### Point defects in crystals that contain iodine: maximum shift of a host atom and outward shift of the neighbours

I calculated the maximum shift of a host atom and outward shift of the neighbours of 9 point defects in crystals that contain iodine with PBE in GPAW, and the results are in the table below.

| crystal | crystal structure | defect | max. shift of a host atom (Å) | mean outward shift of neighbours (Å) |
|---|---|---|---|---|
| CsI | CsCl type | I vacancy, cell of 31 atoms | 0.0 | 0.01 |
| CsRbI2 | R-3m | I vacancy, cell of 27 atoms | 0.0 | 0.02 |
| Cs2HfI6 | Fm-3m | Cs vacancy, cell of 35 atoms | 0.0 | 0.04 |
| TlI | rock salt | I vacancy, cell of 31 atoms | 0.1 | 0.09 |
| Y2C2IBr | – | Y vacancy (site 1 of 2), sheet, cell of 23 atoms | 0.2 | 0.10 |
| BaI2 | P-62m | Ba vacancy (site 2 of 2), cell of 26 atoms | 0.6 | 0.17 |
| K4I3Cl | Pm-3m | Cl vacancy, cell of 31 atoms | 0.3 | 0.28 |
| Ca3PI3 | Pm-3m | I-on-P antisite, cell of 28 atoms | 0.4 | 0.37 |
| Cd2PI | P3m1 | Cd vacancy (4-fold site), cell of 35 atoms | 0.4 | 0.42 |

The smallest outward shift of the neighbours belongs to the I vacancy in CsI, at 0.01 Å. The largest belongs to the Cd vacancy in Cd2PI, at 0.42 Å. On the whole, the maximum shift of a host atom tends to be larger where the outward shift of the neighbours is larger. Compare the I-on-P antisite in Ca3PI3 and the Ba vacancy in BaI2: the outward shift of the neighbours is larger for the I-on-P antisite in Ca3PI3 (0.37 Å, against 0.17 Å), but the maximum shift of a host atom is smaller (0.4 Å, against 0.6 Å). If you separate the 3 crystals that contain caesium from the others, the mean outward shift of the neighbours comes to 0.02 Å for them and 0.24 Å for the rest.